## A look at the maximum gap near the Fermi level and maximum atomic spin moment of point defects in crystals that contain oxygen

For this comparison I took 9 point defects in crystals that contain oxygen and calculated their maximum gap near the Fermi level and maximum atomic spin moment with PBEsol, using GPAW 26.7.0. The geometries were relaxed beforehand, using LDA.

| crystal | crystal structure | defect | max. gap near the Fermi level (eV) | max. spin moment of an atom (μB) |
|---|---|---|---|---|
| SiO2 | P4_2/mnm | Nb-doped, cell of 24 atoms | 2.01 | 0.730 |
| Al3GaO6 | R3 | Zr-doped, cell of 40 atoms | 4.72 | 0.474 |
| LiAsO3 | R-3 | As vacancy, cell of 39 atoms | 2.98 | 0.397 |
| Mg2Zn3O5 | Cm | Ag-doped, cell of 30 atoms | 1.12 | 0.289 |
| AlGa2InO6 | R3 | In vacancy, cell of 39 atoms | 2.90 | 0.269 |
| Ga2O3 | R-3c | Ga vacancy, cell of 39 atoms | 2.88 | 0.255 |
| SrTiO3 | I4/mcm | 16.7% N | 0.90 | 0.253 |
| KLaTi2O6 | P4/mmm | 16.7% N | 1.13 | 0.247 |
| LiAlO2 | R-3m | Cd-doped, cell of 64 atoms | 5.01 | 0.190 |

If I sort the table by maximum gap near the Fermi level, Cd-doped LiAlO2 comes out on top at 5.01 eV and SrTiO3 with 16.7% N at the bottom at 0.90 eV. Knowing the maximum atomic spin moment of a crystal in this table does not help much in guessing its maximum gap near the Fermi level. Splitting the table in two, I get a mean maximum gap near the Fermi level of 4.21 eV for the 3 crystals that contain aluminium and of 1.84 eV for the rest.